The following table gives calculated maximum atomic spin moments for 13 crystals of three elements. The calculations used r2SCAN as implemented in VASP. All structures had been relaxed with PBE prior to the calculations reported here. The mean atomic mass is given by the composition alone and requires no calculation of the crystal.

```
crystal            mean atomic mass (u)  max. spin moment of an atom (μB)
FeBO3 (R-3c)                      22.93                             4.211
NaMnO2 (C2/m)                     27.48                             3.706
LiMn2S4 (spinel)                  35.01                             3.510
TiMnO4 (Cmmm)                     27.80                             2.836
VCrO4 (Cmcm)                      27.82                             2.819
Fe2CoNi (P-6m2)                   57.33                             2.773
Fe6AsP2 (P-6)                     52.44                             2.507
VSnO4 (I4_1md)                    38.94                             1.030
Ti2MnCo (P4/mmm)                  52.40                             0.990
CeAu4Si2 (Cmmm)                  140.60                             0.954
YTiSi (P4/nmm)                    54.95                             0.727
SrCo2As2 (I4/mmm)                 71.07                             0.698
MgCuO2 (Cm)                       29.96                             0.643
```

Of all entries, the largest maximum atomic spin moment belongs to FeBO3 (4.211 μB) and the smallest maximum atomic spin moment to MgCuO2 (0.643 μB). A higher mean atomic mass tends to go with a smaller maximum atomic spin moment, although not in every case. Fe2CoNi has a higher mean atomic mass than MgCuO2 (57.33 u against 29.96 u), yet its maximum atomic spin moment is larger, at 2.773 μB against 0.643 μB. The 3 crystals that contain iron have a mean maximum atomic spin moment of 3.164 μB. For the others, the mean is 1.791 μB. A close match in mean atomic mass between Fe6AsP2 (52.44 u) and Ti2MnCo (52.40 u) does not extend to the maximum atomic spin moment, which is 2.507 μB and 0.990 μB respectively.